## Maximum gap near the Fermi level and distance to the site's neighbours of point defects in crystals that contain nitrogen

The table below gathers 14 point defects in crystals that contain nitrogen and gives their maximum gap near the Fermi level and distance to the site's neighbours, all calculated with PBEsol in VASP.

```
crystal   crystal structure                                            defect  max. gap near the Fermi level (eV)  mean distance to neighbours (Å)
Ba2H3NO6              P-62m                         K-doped, cell of 24 atoms                               2.863                           2.9149
YScIn2N4                R3m                                           6.25% O                               1.000                           2.3526
YScInN3                Imm2                         C-doped, cell of 30 atoms                               0.955                           2.3477
Sc3InN4                Cmmm                                           12.5% C                               0.277                           2.2751
YSc2InN4                R3m  25% Mg, −2.4% biaxial strain in the (0001) plane                               0.523                           2.2721
Sc3Al2N5               R-3m                                          16.7% Zn                               0.383                           2.2057
ScGaN2                P-4m2                                             25% O                               1.765                           2.1086
KLiSnN2               P-4m2                        Sb-doped, cell of 30 atoms                               0.414                           2.0601
Ge2SiN4                  Pm                        Sb-doped, cell of 28 atoms                               1.479                           2.0424
Si2GeN4                Imma                                           12.5% C                               0.792                           1.9400
Ge3N4                 I-43d                         C-doped, cell of 28 atoms                               0.707                           1.9003
AlBN2                  P3m1     25% C, −1% biaxial strain in the (0001) plane                               1.603                           1.8147
ZnSiN2                  R3m                        Al-doped, cell of 28 atoms                               1.012                           1.7956
GaAl3N4                  Cm                        Si-doped, cell of 32 atoms                               3.533                           1.7850
```

At one end of the range stands Si-doped GaAl3N4, whose maximum gap near the Fermi level of 3.533 eV is the largest here. At the other end is Sc3InN4 with 12.5% C, with 0.277 eV. In this set of crystals, the maximum gap near the Fermi level does not appear to depend in any clear way on the distance to the site's neighbours.